The following table contains calculated values of the mean nearest-neighbour distance, minimum optical phonon frequency and maximum zone-centre phonon frequency without LO shift for 7 crystals of space group R32. The calculations were performed in LAMMPS with rigid-ion Morse. The mean atomic mass listed in the table is obtained from the formula and not from the calculations.

```
crystal    mean atomic mass (u)  mean nearest-neighbour distance (Å)  min. optical phonon at Γ (cm⁻¹)  max. phonon at Γ, no LO shift (cm⁻¹)
CaTiAl2O6                    24                                1.868                           −218.6                                 878.6
SrTiAl2O6                    29                                1.879                           −208.6                                 868.0
BaTiAl2O6                    34                                1.886                           −202.6                                 847.4
CaZrAl2O6                    28                                1.944                           −218.2                                 930.9
SrSc2TiO6                    32                                1.984                           −201.5                                 839.1
BaSc2TiO6                    37                                1.998                           −195.5                                 862.5
SrZrFe2O6                    39                                2.034                           −237.9                                 847.9
```

The largest mean nearest-neighbour distance in the table belongs to SrZrFe2O6 (2.034 Å). The smallest belongs to CaTiAl2O6 (1.868 Å). The data indicate that mean nearest-neighbour distance and mean atomic mass tend to increase together. A larger mean nearest-neighbour distance is mostly accompanied by a higher mean atomic mass. The tendency is not followed by CaZrAl2O6 and SrTiAl2O6. Here CaZrAl2O6 has the larger mean nearest-neighbour distance, 1.944 Å compared with 1.879 Å, while its mean atomic mass of 28 u is lower than the value of 29 u for SrTiAl2O6. Going down the group for the one changing element, the mean nearest-neighbour distance increases consistently: CaTiAl2O6 1.868 Å, SrTiAl2O6 1.879 Å, BaTiAl2O6 1.886 Å.

The table reports phonon frequencies, with imaginary frequencies given as negative values. A negative entry therefore signals that the structure is not stable in its present form. Whether all of these crystals can be made is not shown by calculations of this kind. Several may exist only on paper.